Here we compare 14 crystals of space group P6_3/mmc by their Debye temperature, longitudinal speed of sound and band gap. All values come from calculations with PBEsol in Quantum ESPRESSO.

| crystal | elastic Debye temperature (K) | longitudinal speed of sound (km/s) | band gap (eV) |
|---|---|---|---|
| ScOs2 | 290.0 | 4.891 | 0.00 |
| Ge | 342.8 | 4.904 | 0.00 |
| Sn | 203.7 | 3.589 | 0.00 |
| ScAl3C3 | 947.3 | 10.430 | 0.00 |
| HfAlPd2 | 315.3 | 4.892 | 0.00 |
| Ti2SiN | 735.4 | 8.707 | 0.00 |
| LaAl3C3 | 706.4 | 8.200 | 0.00 |
| Ti3Al | 486.9 | 6.788 | 0.00 |
| Nb2SiAs | 448.0 | 6.297 | 0.00 |
| Au | 157.2 | 3.328 | 0.00 |
| Li3As | 460.5 | 5.557 | 0.55 |
| KTaO2 | 498.1 | 5.929 | 1.02 |
| AlInS3 | 355.3 | 5.770 | 1.09 |
| KO | 324.3 | 4.590 | 2.28 |

The lowest Debye temperature belongs to Au (157.2 K), the highest Debye temperature to ScAl3C3 (947.3 K). When we move to crystals whose Debye temperature is higher, the longitudinal speed of sound mostly becomes higher too. Li3As runs against this tendency: its Debye temperature is higher than that of Nb2SiAs (460.5 K against 448.0 K), yet its longitudinal speed of sound is lower (5.557 km/s against 6.297 km/s).